The table lists minimum direct gap and ionisation energy for 11 films that contain tin, calculated with HSE06 in VASP 6.6.1. Before these calculations, each structure was relaxed with PBEsol.

```
crystal            crystal structure                    film  minimum direct gap (eV)  ionisation energy (eV)
Sn2Pb3Te3Se2(010)               Imm2                   6.3 Å                     1.08                    4.17
Sn2PbSe2S(10-10)               P-3m1                  14.5 Å                     0.55                    4.61
Ge2SnTe2Se(010)                   Cm                   8.3 Å                     0.71                    4.72
SnPbTe2(11-20)                  R-3m                   4.5 Å                     1.39                    4.81
SnC(10-10)                  wurtzite        15.4 Å, H-capped                     2.46                    4.93
SiGeSn(001)                     C2/m        10.6 Å, H-capped                     1.61                    5.03
Ge2SnSe3(11-20)                 P3m1                   8.0 Å                     1.22                    5.05
Cu2SnS3(010)                      Cc                  17.2 Å                     0.88                    5.62
CdSnAs2(110)                   I-42d                   4.3 Å                     1.77                    5.65
HfSnS3(010)                     Pnma                   3.7 Å                     2.94                    6.75
SnO2(100)                          –  12 Å, O at the surface                     3.09                    9.23
```

Crystals with a higher ionisation energy mostly have a larger minimum direct gap as well. Compare Cu2SnS3(010) with SnPbTe2(11-20). With 5.62 eV, Cu2SnS3(010) has the higher ionisation energy (against 4.81 eV), yet its minimum direct gap of 0.88 eV is smaller than the 1.39 eV of SnPbTe2(11-20). Ionisation energy ranges from 4.17 eV for Sn2Pb3Te3Se2(010) to 9.23 eV for SnO2(100). The 4 crystals that contain selenium have a mean ionisation energy of 4.64 eV. The others average 6.00 eV.